This table reports the mean nearest-neighbour distance and surface energy of 11 films with (001) faces that contain oxygen, calculated with MACE-MPA-0+D3(BJ) using MACE 0.3.16.

| crystal | crystal structure | film | mean nearest-neighbour distance (Å) | surface energy (J/m²) |
|---|---|---|---|---|
| MgTi2O5(001) | Cmcm | 10.1 Å | 1.852 | 1.47 |
| Na4IrO4(001) | I4/m | 7.0 Å | 2.082 | 0.78 |
| Al2O3(001) | C2/m | 16.4 Å | 1.778 | 1.75 |
| LuVO4(001) | I4_1/a | 5.5 Å | 1.825 | 1.00 |
| SiGeO4(001) | P2_1/c | 4.7 Å | 1.661 | 1.31 |
| ZrSnO4(001) | I4_1/amd | 6.9 Å | 2.028 | 1.73 |
| Sb2O3(001) | Pccn | 8.1 Å | 2.014 | 0.86 |
| HfO2(001) | P4_2/mnm | 9.6 Å | 1.980 | 2.10 |
| La2CdSnO6(001) | P2_1/c | 9.0 Å | 2.146 | 1.12 |
| CaMgO4(001) | P2_1/c | 10.3 Å | 1.733 | 0.87 |
| GdScO3(001) | Pnma | 5.4 Å | 2.065 | 1.66 |

For these entries, knowing the mean nearest-neighbour distance does not allow the surface energy to be judged in any clear way. The smallest mean nearest-neighbour distance is found for SiGeO4(001) (1.661 Å), the largest mean nearest-neighbour distance for La2CdSnO6(001) (2.146 Å). A similar mean nearest-neighbour distance does not guarantee a similar surface energy: ZrSnO4(001) and Sb2O3(001) have 2.028 Å and 2.014 Å, respectively, but 1.73 J/m² and 0.86 J/m².